### How crystals that contain hafnium compare in maximum atomic spin moment and band gap

For 8 crystals that contain hafnium, we calculate the maximum atomic spin moment and band gap with rSCAN, running the calculations in VASP, and collect the results in the table below. All calculations start from crystal structures that r2SCAN has already relaxed. Whether every one of these crystals can be made is a question such calculations leave open. Some exist only on paper.

| crystal | max. spin moment of an atom (μB) | band gap (eV) |
|---|---|---|
| Hf2TiNbO8 (Cmm2) | 0.599 | 0.00 |
| Hf6VSiC4 (P-6m2) | 1.804 | 0.00 |
| HfIn2Cu2SnO8 (Imm2) | 0.163 | 0.00 |
| Hf2Cr3CN4 (R-3m) | 2.886 | 0.00 |
| HfVO4 (Pmc2_1) | 1.042 | 0.22 |
| Hf3VO8 (Cmmm) | 0.998 | 0.48 |
| Hf2TiMoO8 (Pmm2) | 1.740 | 0.95 |
| HfVF6 (Fm-3m) | 2.680 | 2.49 |

No crystal here has a maximum atomic spin moment above that of Hf2Cr3CN4, 2.886 μB, and none falls below that of HfIn2Cu2SnO8, 0.163 μB. We find no obvious pattern linking the band gap to the maximum atomic spin moment across the table.